The calculations used rVV10 in the unnamed code and cover 9 crystals that contain selenium. For each, the table gives the density and minimum optical phonon frequency.

```
crystal,structure,density (g/cm³),min. optical phonon at Γ (cm⁻¹)
PtMoSe4,P-6m2,7.611,18.9
WSe2,Pmn2_1,8.619,13.1
CoCuSe2,P-4m2,5.924,96.2
V3Se2S4,P-3m1,4.313,24.3
Sn3Se2S4,P-3m1,4.797,22.0
ScSbTe2Se,R3m,5.489,46.8
Pt2SeS3,P3m1,7.913,34.8
MoSe3,P2_1/m,4.973,45.9
Mo3Se2S4,P-3m1,5.480,19.2
```

We find no clear link between the density and the minimum optical phonon frequency in this set. Of all crystals listed, WSe2 has the highest density (8.619 g/cm³), while V3Se2S4 has the lowest density (4.313 g/cm³).